Density and mean nearest-neighbour distance across crystals that contain arsenic

The table holds calculated density and mean nearest-neighbour distance for 12 crystals that contain arsenic. All runs used PBE in GPAW 26.7.0.

| crystal | structure | density (g/cm³) | mean nearest-neighbour distance (Å) |
|---|---|---|---|
| BeGeAs2 | R3m | 4.7 | 2.3259 |
| HgPtAs2 | R3m | 8.9 | 2.4735 |
| VAsO4 | Cmcm | 4.3 | 1.7671 |
| CsY2AsC | P4mm | 3.8 | 2.7406 |
| Na4PdPtAs4 | C2/m | 4.9 | 2.7334 |
| Cs5Sr2As3 | I4/mmm | 4.1 | 3.5865 |
| Al2GaAs2P | P3m1 | 3.7 | 2.4376 |
| TaNb3As2P2 | Cm | 8.3 | 2.5631 |
| Sb3As5 | R3m | 5.9 | 2.6492 |
| GaIn3Sb2As2 | P3m1 | 5.3 | 2.6941 |
| Al2Ga3As5 | R3m | 4.4 | 2.4886 |
| Al4AsN3 | Amm2 | 3.5 | 1.9908 |

There is no evident trend connecting the mean nearest-neighbour distance with the density in these data. The mean nearest-neighbour distance hardly differs between HgPtAs2 (2.4735 Å) and Al2Ga3As5 (2.4886 Å), while the density does, at 8.9 g/cm³ against 4.4 g/cm³. I find the largest mean nearest-neighbour distance for Cs5Sr2As3 (3.5865 Å) and the smallest for VAsO4 (1.7671 Å).